The following table contains calculated values of the effective electron mass, mean nearest-neighbour distance, effective hole mass and minimum direct gap for 12 crystals of three elements. The calculations were carried out in the unnamed code with r2SCAN+D3(BJ).

| crystal | structure | electron mass (mₑ) | mean nearest-neighbour distance (Å) | hole mass (mₑ) | minimum direct gap (eV) |
|---|---|---|---|---|---|
| ScSiTe3 | P-31m | 0.5 | 2.554 | 0.302 | 1.20 |
| H8Se3C16 | P2_12_12_1 | 3.1 | 1.259 | 3.816 | 2.91 |
| AgNO2 | Imm2 | 1.6 | 1.503 | 1.610 | 1.87 |
| LaScO3 | P-6m2 | 0.6 | 2.216 | 1.541 | 2.40 |
| Si3SnO8 | Immm | 0.4 | 1.795 | 1.340 | 4.66 |
| Sc4GaN5 | R-3m | 0.3 | 2.206 | 0.656 | 1.72 |
| Sc2ZnO4 | spinel | 0.5 | 2.038 | 1.003 | 3.69 |
| LaLuO3 | P-6m2 | 0.5 | 2.293 | 1.809 | 2.51 |
| Al7As6P | R3 | 0.3 | 2.418 | 0.286 | 2.35 |
| CaCl2O4 | Ccce | 0.8 | 1.697 | 3.149 | 3.01 |
| ScAlTe3 | P3m1 | 0.6 | 2.748 | 0.525 | 0.95 |
| AlGa2Sb3 | P3m1 | 0.1 | 2.644 | 0.110 | 0.77 |

The smallest mean nearest-neighbour distance is obtained for H8Se3C16, with 1.259 Å, and the largest for ScAlTe3, with 2.748 Å. For most entries, a larger effective hole mass is accompanied by a smaller mean nearest-neighbour distance. An exception is found in LaLuO3 and Si3SnO8: LaLuO3 has the larger effective hole mass of the two (1.809 mₑ against 1.340 mₑ), yet its mean nearest-neighbour distance is larger than that of Si3SnO8 (2.293 Å against 1.795 Å).